Effective electron mass, minimum direct gap and density of crystals that contain hafnium

We take 10 crystals that contain hafnium and compare their effective electron mass, minimum direct gap and density, calculated with PBE using GPAW. The formula alone gives the mean atomic mass. It does not depend on the calculations.

| crystal | electron mass (mₑ) | minimum direct gap (eV) | mean atomic mass (u) | density (g/cm³) |
|---|---|---|---|---|
| HfAl2CdO6 (P-3m1) | 0.32 | 1.8 | 44.1 | 6.3 |
| BaSrHfSnO6 (F-43m) | 0.35 | 3.8 | 61.8 | 7.1 |
| HfIn2GeO7 (Cm) | 0.36 | 2.4 | 53.9 | 6.1 |
| HfGeO4 (P2/c) | 0.53 | 3.8 | 52.5 | 8.2 |
| HfNiSi (half-Heusler) | 0.65 | 1.2 | 88.4 | 9.1 |
| HfSi3O8 (P2/m) | 0.73 | 1.8 | 32.6 | 5.8 |
| ZrHfO4 (P4/mmm) | 0.87 | 3.4 | 55.6 | 8.4 |
| HfTi2GeO8 (Imm2) | 0.89 | 1.5 | 39.6 | 6.0 |
| SrHf2PbO6 (Pmm2) | 1.10 | 3.4 | 74.8 | 8.5 |
| BaHfAl2O6 (Imm2) | 1.60 | 3.8 | 46.6 | 6.8 |

Looking at density, the range runs from 5.8 g/cm³ for HfSi3O8 up to 9.1 g/cm³ for HfNiSi. On the whole, the crystals with a higher density are also the ones with a higher mean atomic mass.

The trend fails for BaHfAl2O6 and HfIn2GeO7. BaHfAl2O6 leads in density, 6.8 g/cm³ to 6.1 g/cm³, and yet its mean atomic mass of 46.6 u is lower than the 53.9 u of HfIn2GeO7. Take the ratio that defines density, mean atomic mass over volume per atom. HfIn2GeO7 has the heavier atoms, but its volume per atom is 14.6 Å³, against 11.3 Å³ for BaHfAl2O6. That is why HfIn2GeO7 comes out as the less dense crystal.